For this table we took 10 crystals that contain nitrogen and ran PBE+D3(BJ) calculations in Quantum ESPRESSO 7.5 to get their minimum direct gap and electronic permittivity. Before any of this, the crystal structures had been relaxed with PBEsol. Unlike the other columns, the mean atomic mass needed no calculation, since the formula fixed it.

```
crystal    structure  minimum direct gap (eV)  electronic relative permittivity  mean atomic mass (u)
GaN         wurtzite                      2.0                             5.813                    42
Al3InN4         P3m1                      1.5                             5.260                    31
AlN        rock salt                      5.7                             5.144                    20
AlN      zinc blende                      4.1                             4.595                    20
AlN         wurtzite                      4.2                             4.522                    20
Si2N2O        Cmc2_1                      5.1                             3.358                    20
Si3N4         P6_3/m                      4.5                             4.250                    20
AlN        NiAs type                      5.1                             5.279                    20
BN          wurtzite                      8.4                             4.545                    12
BN       zinc blende                      8.9                             4.593                    12
```

Looking down the minimum direct gap column, BN (zinc blende) came out on top with 8.9 eV, while Al3InN4 was at the other end with 1.5 eV. We saw mean atomic mass run against minimum direct gap in the main, so that a larger minimum direct gap usually went with a lower mean atomic mass.

An exception we marked was GaN. Its minimum direct gap of 2.0 eV was larger than the 1.5 eV of Al3InN4, but its mean atomic mass of 42 u came out higher than the 31 u of Al3InN4. Down the group, BN (wurtzite) 8.4 eV, AlN (wurtzite) 4.2 eV, GaN 2.0 eV, each step gave a smaller value of minimum direct gap than the one before.